Minimum direct gaps for a set of crystals of two elements

The minimum direct gaps of 10 crystals of two elements were obtained from PBEsol calculations run in VASP 6.6.1, and the results are tabulated here. The mean atomic mass was obtained from the formula of each crystal, not from the calculations.

| crystal | minimum direct gap (eV) | mean atomic mass (u) |
|---|---|---|
| NaF (P6_3/mmc) | 5.55 | 21.0 |
| CaC2 (rutile) | 2.32 | 21.4 |
| Li2Se (Pn-3m) | 2.65 | 31.0 |
| MoN2 (P-6m2) | 1.32 | 41.3 |
| Si9Ge7 (Pm) | 0.52 | 47.6 |
| SnO2 (P1) | 2.36 | 50.2 |
| In2O3 (P-42_1c) | 0.89 | 55.5 |
| Si7Sn5 (Cm) | 0.26 | 65.8 |
| In7Te10 (R32) | 0.86 | 122.3 |
| PbSe (zinc blende) | 1.05 | 143.1 |

The calculated minimum direct gap was largest for NaF (5.55 eV) and smallest for Si7Sn5 (0.26 eV). Where the mean atomic mass was higher, the minimum direct gap was usually smaller. PbSe and Si9Ge7 went against this. With a mean atomic mass of 143.1 u, PbSe exceeded Si9Ge7, at 47.6 u, yet the minimum direct gap of PbSe was 1.05 eV and thus larger than the 0.52 eV of Si9Ge7. Similar mean atomic masses did not mean similar minimum direct gaps. NaF and CaC2 had mean atomic masses of 21.0 u and 21.4 u but minimum direct gaps of 5.55 eV and 2.32 eV.